For 11 crystals that contain hafnium I computed the transverse speed of sound, volume per atom and shear modulus using SevenNet-l3i5 as implemented in SevenNet. The values are collected below.

<table>
<tr><th>crystal</th><th>structure</th><th>transverse speed of sound (km/s)</th><th>volume per atom (Å³)</th><th>shear modulus (GPa)</th></tr>
<tr><td>HfSnO3</td><td>Pnma</td><td>2.82</td><td>14.38</td><td>63</td></tr>
<tr><td>SrHf2CdO6</td><td>Fm-3m</td><td>3.26</td><td>14.01</td><td>82</td></tr>
<tr><td>Hf2TaNb2C5</td><td>R3m</td><td>3.87</td><td>11.81</td><td>165</td></tr>
<tr><td>Hf3TiC4</td><td>R-3m</td><td>4.00</td><td>11.98</td><td>175</td></tr>
<tr><td>HfSi2SnO8</td><td>P2_1</td><td>2.32</td><td>20.54</td><td>17</td></tr>
<tr><td>CsHf2AlS5O</td><td>Amm2</td><td>2.51</td><td>23.79</td><td>30</td></tr>
<tr><td>ZrHfSiC</td><td>R3m</td><td>3.17</td><td>16.02</td><td>80</td></tr>
<tr><td>Zr3HfN4</td><td>Pm-3m</td><td>3.74</td><td>12.12</td><td>121</td></tr>
<tr><td>CaHfSO2</td><td>P4/mmm</td><td>3.40</td><td>17.21</td><td>63</td></tr>
<tr><td>ZrHfGeSnO8</td><td>Pm</td><td>3.69</td><td>12.10</td><td>92</td></tr>
<tr><td>Hf3SiGe2N8</td><td>C2/m</td><td>2.88</td><td>11.58</td><td>70</td></tr>
</table>

The largest volume per atom here belongs to CsHf2AlS5O, at 23.79 Å³. At the other end is Hf3SiGe2N8, with 11.58 Å³. On the whole, the shear modulus is lower where the volume per atom is larger.

An exception I find is Zr3HfN4, whose volume per atom (12.12 Å³) is larger than that of Hf3SiGe2N8 (11.58 Å³) while its shear modulus (121 GPa) is higher than that of Hf3SiGe2N8 (70 GPa). A similar volume per atom does not mean a similar shear modulus here: Hf3TiC4 has 11.98 Å³ and 175 GPa, ZrHfGeSnO8 has 12.10 Å³ and 92 GPa.